Distance to the site's neighbours and change in volume per atom across a set of phosphorus-doped crystals

Each row of the table is one of 10 phosphorus-doped crystals, and the columns give the distance to the site's neighbours and change in volume per atom. These numbers were not measured but calculated, with PBE in GPAW.

```
crystal,crystal structure,defect,mean distance to neighbours (Å),change in volume (%)
SiGe,R-3m,"P-doped, cell of 32 atoms",2.44,-0.76
Si,C2/m,"P-doped, cell of 32 atoms",2.40,-0.42
Si5GeSn2,R3m,"P-doped, cell of 32 atoms",2.52,0.07
Ge,diamond,"P-doped, cell of 54 atoms",2.47,0.20
Al2CS,R3m,"P-doped, cell of 28 atoms",2.34,0.24
SiGe2,Cmcm,"P-doped, cell of 24 atoms",2.43,0.25
Rb2PdC2,P-3m1,"P-doped, −0.75% biaxial strain in the (0001) plane, cell of 30 atoms",1.62,1.87
Mg3ZnO4,P4/mmm,"P-doped, +1.6% biaxial strain in the (001) plane, cell of 32 atoms",2.33,2.70
C,diamond,"P-doped, cell of 54 atoms",1.71,2.88
SiC7,P-43m,"P-doped, cell of 32 atoms",1.87,4.25
```

In this table, a larger distance to the site's neighbours mostly comes with a smaller change in volume per atom. We should read this as a tendency, since not every pair of crystals follows it. One exception is given by P-doped Si5GeSn2 and P-doped SiGe, with values of distance to the site's neighbours of 2.52 Å and 2.44 Å and values of change in volume per atom of 0.07 % and -0.76 %. Here the crystal with the larger distance to the site's neighbours, P-doped Si5GeSn2, has the larger change in volume per atom. A second exception appears when we compare P-doped Ge with P-doped Si. The distance to the site's neighbours of P-doped Ge is 2.47 Å, against 2.40 Å for P-doped Si, yet its change in volume per atom of 0.20 % is larger than the -0.42 % of P-doped Si. Among these crystals, the change in volume per atom is largest for P-doped SiC7, where it reaches 4.25 %. It is smallest for P-doped SiGe, at -0.76 %.